# The elastic constant C33 and transverse speed of sound of crystals that contain sulfur

UPET was used to compute the elastic constant C33 and transverse speed of sound of 14 crystals that contain sulfur with PET-OMAD-S. The table collects the results. Unlike the other values, the mean atomic mass is fixed by the formula alone.

| crystal | structure | C33 (GPa) | mean atomic mass (u) | transverse speed of sound (km/s) |
|---|---|---|---|---|
| Ge3SeS2 | P-3m1 | 96 | 60.2 | 2.68 |
| KYS2 | R-3m | 73 | 48.0 | 3.01 |
| MgHgS2 | P-4m2 | 63 | 72.3 | 1.78 |
| Zn3Hg3Se5S | P3m1 | 109 | 102.1 | 1.66 |
| Ca2CdSnS4 | P4/mmm | 137 | 54.9 | 2.80 |
| Cu2HgSiS4 | I-42m | 99 | 60.5 | 2.27 |
| ZrSiS | P4/nmm | 216 | 50.5 | 4.08 |
| GeSn2S3 | P-3m1 | 88 | 67.7 | 2.38 |
| CdS | P6_3mc | 94 | 72.2 | 1.84 |
| BeHgS2 | R3m | 161 | 68.4 | 2.25 |
| Ga2CS | R3m | 155 | 45.9 | 3.44 |
| AlCdPS | R3m | 137 | 50.6 | 2.79 |
| PtSn3SeS7 | R3m | 90 | 71.2 | 2.12 |
| CdPbS2 | R-3m | 100 | 95.9 | 1.91 |

At the top for transverse speed of sound stands ZrSiS, with 4.08 km/s. At the bottom stands Zn3Hg3Se5S, with 1.66 km/s. Crystals with a higher mean atomic mass mostly have a lower transverse speed of sound. The rule is not strict, though. Ca2CdSnS4 and AlCdPS go against the trend. The mean atomic mass is 54.9 u for Ca2CdSnS4 and 50.6 u for AlCdPS. But the transverse speed of sound is 2.80 km/s for Ca2CdSnS4 and 2.79 km/s for AlCdPS, so it is higher for Ca2CdSnS4.